# Table of elastic constant C11, transverse speed of sound and minimum direct gap for crystals of space group P-3m1

The table lists the calculated elastic constant C11, transverse speed of sound and minimum direct gap of 10 crystals of space group P-3m1, obtained with r2SCAN in VASP 6.6.1.

| crystal | C11 (GPa) | transverse speed of sound (km/s) | minimum direct gap (eV) |
|---|---|---|---|
| CaMg2N2 | 232.07 | 5.3 | 2.761 |
| AlIn2N3 | 380.61 | 4.0 | 1.672 |
| Y2O3 | 263.43 | 3.1 | 5.165 |
| Hf2SeN2 | 299.12 | 2.9 | 2.190 |
| GaInCu2O4 | 203.95 | 2.7 | 1.467 |
| Cd3SeS2 | 127.02 | 2.4 | 0.933 |
| YbMg2Sb2 | 91.36 | 2.4 | 1.972 |
| YBiO3 | 216.75 | 2.2 | 2.746 |
| MgCdSe2 | 105.61 | 2.0 | 1.371 |
| BaMg2Bi2 | 68.75 | 2.0 | 1.074 |

The 3 crystals that contain nitrogen have a mean transverse speed of sound of 4.1 km/s, the others one of 2.4 km/s. Crystals with a higher elastic constant C11 generally have a higher transverse speed of sound. Hf2SeN2 departs from this: its elastic constant C11 is higher than that of CaMg2N2 (299.12 GPa against 232.07 GPa), yet its transverse speed of sound is lower (2.9 km/s against 5.3 km/s).